Computed Poisson's ratio, shear modulus, transverse speed of sound and maximum zone-centre phonon frequency without LO shift for crystals that contain cobalt

Listed below are 8 crystals that contain cobalt with their Poisson's ratio, shear modulus, transverse speed of sound and maximum zone-centre phonon frequency without LO shift, each worked out in UPET 0.3.1 with PET-OMat-S.

| crystal | Poisson's ratio | shear modulus (GPa) | transverse speed of sound (km/s) | max. phonon at Γ, no LO shift (cm⁻¹) |
|---|---|---|---|---|
| FeCoNi6 (P4/mmm) | 0.27 | 93.3 | 3.24 | 275 |
| Fe3Co3Ni2 (Pmmm) | 0.32 | 65.4 | 2.76 | 285 |
| InCo3O6 (R3) | 0.28 | 98.1 | 3.84 | 643 |
| Ti2CoCu (P4mm) | 0.31 | 59.4 | 3.00 | 292 |
| MnCoB4 (Pmm2) | 0.25 | 163.2 | 5.39 | 849 |
| Fe5Co4Pd (P4/m) | 0.37 | 50.9 | 2.43 | 262 |
| FeCoNi (I4mm) | 0.35 | 56.9 | 2.55 | 259 |
| CoPtTe2 (P-3m1) | 0.39 | 25.3 | 1.54 | 187 |

If you sort the crystals by transverse speed of sound, the shear modulus generally climbs along with it, if not at every single step. Ti2CoCu goes against this: its transverse speed of sound is higher than that of Fe3Co3Ni2 (3.00 km/s against 2.76 km/s), yet its shear modulus is lower (59.4 GPa against 65.4 GPa).